### Results for films with (11-20) faces: minimum direct gap and electron affinity

The table below lists the minimum direct gap and electron affinity of 7 films with (11-20) faces, all calculated with revPBE in Quantum ESPRESSO. We relaxed the structures with PBE first and then ran the calculations on them.

| crystal | crystal structure | film | minimum direct gap (eV) | electron affinity (eV) |
|---|---|---|---|---|
| BiSb(11-20) | R3m | 11.2 Å | 0.317 | 4.158 |
| Al2PN(11-20) | P3m1 | 8.7 Å | 1.196 | 3.801 |
| AlBSbAs(11-20) | R3m | 3.9 Å | 1.350 | 3.893 |
| CsGeBr3(11-20) | R3m | 16.0 Å | 2.106 | 3.376 |
| NaBiS2(11-20) | R-3m | 4.1 Å | 2.573 | 2.491 |
| AlBN2(11-20) | R3m | 8.6 Å | 2.601 | 2.400 |
| Y2O3(11-20) | P-3m1 | 11.0 Å | 2.798 | 1.435 |

On the whole, the electron affinity and the minimum direct gap move in opposite directions: a larger electron affinity tends to come with a smaller minimum direct gap. The trend breaks for AlBSbAs(11-20) and Al2PN(11-20). AlBSbAs(11-20) has an electron affinity of 3.893 eV and Al2PN(11-20) one of 3.801 eV, yet the minimum direct gap is 1.350 eV for AlBSbAs(11-20) and 1.196 eV for Al2PN(11-20), so larger for AlBSbAs(11-20). Of all crystals in the table, Y2O3(11-20) has the largest minimum direct gap (2.798 eV) and BiSb(11-20) the smallest minimum direct gap (0.317 eV).